The table lists 8 crystals of space group P4/mmm that contain cobalt. For each, it gives the density of states near the Fermi level, formation energy and volume per atom. All values were calculated with PBE in the unnamed plane-wave code.

```
crystal   DOS within 0.2 eV of the Fermi level (states/eV per atom)  formation energy (eV/atom)  volume per atom (Å³)
Fe2CoSi                                                        0.83                     -0.2703                 11.16
Fe4Co3Ni                                                       1.00                     -0.0259                 11.54
Fe4Co3Pd                                                       0.95                     -0.0003                 12.19
Fe4Co3Pt                                                       0.94                     -0.0519                 12.23
Al2CoCu                                                        0.36                     -0.4097                 12.49
Fe2CoPd                                                        0.69                     -0.0259                 12.73
CoMoSi4                                                        0.36                     -0.2756                 14.24
ScGa5Co                                                        0.31                     -0.4437                 16.31
```

Among these crystals, ScGa5Co has the largest volume per atom. Fe2CoSi has the smallest one. The volume per atom and the density of states near the Fermi level tend to move in opposite directions. A larger volume per atom usually comes with a lower density of states near the Fermi level. Fe4Co3Pd and Fe2CoSi break this trend. Fe4Co3Pd has the larger volume per atom of the two, 12.19 Å³ against 11.16 Å³. Yet its density of states near the Fermi level is higher: 0.95 states/eV per atom against 0.83 states/eV per atom. Consider the crystals that contain iron. There are 5 of them. On average their volume per atom is 11.97 Å³, against 14.35 Å³ for the others.